## Crystals that contain antimony compared by volume per atom, formation energy, effective hole mass and density

The table lists the volume per atom, formation energy, effective hole mass and density of 13 crystals that contain antimony, calculated with PBE+D4 in CP2K.

```json
[
  {"crystal": "K2NaSbS4 (I-42m)", "volume per atom (Å³)": 26.6, "formation energy (eV/atom)": -0.90, "hole mass (mₑ)": 1.354, "density (g/cm³)": 2.7},
  {"crystal": "KNa2SbS4 (I-42m)", "volume per atom (Å³)": 24.8, "formation energy (eV/atom)": -0.86, "hole mass (mₑ)": 1.063, "density (g/cm³)": 2.8},
  {"crystal": "K5Ba2Sb3 (I4/mmm)", "volume per atom (Å³)": 44.7, "formation energy (eV/atom)": -0.52, "hole mass (mₑ)": 0.541, "density (g/cm³)": 3.1},
  {"crystal": "K5BaSrSb3 (I-4m2)", "volume per atom (Å³)": 43.4, "formation energy (eV/atom)": -0.52, "hole mass (mₑ)": 0.504, "density (g/cm³)": 3.0},
  {"crystal": "K5Sr2Sb3 (I4/mmm)", "volume per atom (Å³)": 42.0, "formation energy (eV/atom)": -0.53, "hole mass (mₑ)": 0.496, "density (g/cm³)": 2.9},
  {"crystal": "InSbSe3 (R3m)", "volume per atom (Å³)": 25.9, "formation energy (eV/atom)": -0.39, "hole mass (mₑ)": 0.356, "density (g/cm³)": 6.1},
  {"crystal": "Al4SbAs2P (Pmm2)", "volume per atom (Å³)": 23.6, "formation energy (eV/atom)": -0.36, "hole mass (mₑ)": 0.348, "density (g/cm³)": 3.6},
  {"crystal": "Al2SbAs (Pmn2_1)", "volume per atom (Å³)": 25.9, "formation energy (eV/atom)": -0.25, "hole mass (mₑ)": 0.336, "density (g/cm³)": 4.0},
  {"crystal": "Al3SbAs2 (Cm)", "volume per atom (Å³)": 24.8, "formation energy (eV/atom)": -0.27, "hole mass (mₑ)": 0.223, "density (g/cm³)": 3.9},
  {"crystal": "Al4BiSb3 (P-4m2)", "volume per atom (Å³)": 30.0, "formation energy (eV/atom)": -0.03, "hole mass (mₑ)": 0.144, "density (g/cm³)": 4.7},
  {"crystal": "Al3GaInSb5 (Cm)", "volume per atom (Å³)": 30.2, "formation energy (eV/atom)": -0.09, "hole mass (mₑ)": 0.123, "density (g/cm³)": 4.8},
  {"crystal": "Al3InSb2As2 (Amm2)", "volume per atom (Å³)": 27.3, "formation energy (eV/atom)": -0.19, "hole mass (mₑ)": 0.119, "density (g/cm³)": 4.5},
  {"crystal": "Al2InSb2As (P3m1)", "volume per atom (Å³)": 29.0, "formation energy (eV/atom)": -0.15, "hole mass (mₑ)": 0.102, "density (g/cm³)": 4.6}
]
```

As a rule, the formation energy is lower where the effective hole mass is larger. Al4BiSb3 runs against this tendency: its effective hole mass is larger than that of Al3InSb2As2 (0.144 mₑ against 0.119 mₑ), yet its formation energy is higher (-0.03 eV/atom against -0.19 eV/atom). The effective hole mass ranges from 0.102 mₑ for Al2InSb2As to 1.354 mₑ for K2NaSbS4. The 5 crystals that contain potassium have a mean effective hole mass of 0.792 mₑ, the others a mean of 0.219 mₑ.